Films with (10-10) faces, with mean nearest-neighbour distance, work function and density of states near the Fermi level

Each of the 17 films with (10-10) faces in this table has its mean nearest-neighbour distance, work function and density of states near the Fermi level given, calculated with PBE in Quantum ESPRESSO.

| crystal | crystal structure | film | mean nearest-neighbour distance (Å) | work function (eV) | DOS within 0.2 eV of the Fermi level (states/eV per atom) |
|---|---|---|---|---|---|
| NaHg2(10-10) | – | 14 Å, Hg at the surface | 3.1498 | 3.833 | 0.390 |
| YAuSn(10-10) | P6_3mc | 12.2 Å | 2.8784 | 4.494 | 0.474 |
| Ti(10-10) | hcp | 5.1 Å | 2.7390 | 3.969 | 2.110 |
| In3Pd2(10-10) | P-3m1 | 8.0 Å | 2.7342 | 4.249 | 0.405 |
| LiAg(10-10) | NiAs type | 7.6 Å | 2.7293 | 3.395 | 0.316 |
| HfGaRh(10-10) | P-62m | 18.8 Å | 2.6525 | 4.184 | 0.632 |
| Ru(10-10) | hcp | 7.1 Å | 2.6229 | 4.814 | 1.476 |
| NbAl2Ru3(10-10) | P-3m1 | 7.5 Å | 2.5753 | 4.326 | 0.606 |
| NiCu2Ag(10-10) | P-3m1 | 4.6 Å | 2.4708 | 4.783 | 0.729 |
| ZrN(10-10) | – | 8 Å, Zr at the surface | 2.2422 | 3.422 | 0.387 |
| Zr2CO(10-10) | R-3m | 3.8 Å | 2.1724 | 3.238 | 0.587 |
| Nb2C(10-10) | – | 11 Å, Nb at the surface | 2.1608 | 3.244 | 0.694 |
| TaMoN2(10-10) | – | 8 Å, N at the surface | 2.1365 | 4.362 | 0.454 |
| ZrTa2C3(10-10) | P-3m1 | 11.1 Å | 2.1243 | 4.414 | 0.288 |
| TaNbN2(10-10) | P-3m1 | 5.1 Å | 2.1171 | 4.288 | 0.630 |
| TaNb2N3(10-10) | P-62m | 8.9 Å | 2.1137 | 3.979 | 0.379 |
| ZrTiN2(10-10) | R-3m | 4.5 Å | 2.0040 | 3.921 | 0.495 |

- Knowing the density of states near the Fermi level of a crystal in this table tells us little about its work function.
- Of the crystals here, 3 contain carbon. The work function averages 3.632 eV among them and 4.144 eV among the rest.
- The work function ranges from 3.238 eV for Zr2CO(10-10) up to 4.814 eV for Ru(10-10).